### Crystals that contain molybdenum: density of states at the Fermi level and formation energy

For 8 crystals that contain molybdenum, the density of states at the Fermi level and formation energy below were calculated with r2SCAN using the unnamed plane-wave code.

| crystal | structure | DOS at the Fermi level (states/eV per atom) | formation energy (eV/atom) |
|---|---|---|---|
| WMoO4 | Cmmm | 0.28 | −2.0396 |
| TiMoN2 | P4/mmm | 0.56 | −1.0486 |
| TaMo | Cmmm | 0.70 | −0.1025 |
| TiNbMo2 | Heusler | 1.15 | −0.0832 |
| MoN | rock salt | 0.86 | −0.0804 |
| MoSe3 | ReO3 type | 0.78 | 0.1446 |
| LiTa2Mo | Heusler | 0.76 | 0.2224 |
| Ta2CdMo | Heusler | 0.19 | 0.2519 |

TiNbMo2 has the highest density of states at the Fermi level in the table (1.15 states/eV per atom), Ta2CdMo the lowest density of states at the Fermi level (0.19 states/eV per atom). Across these crystals, formation energy and density of states at the Fermi level vary without a clear connection.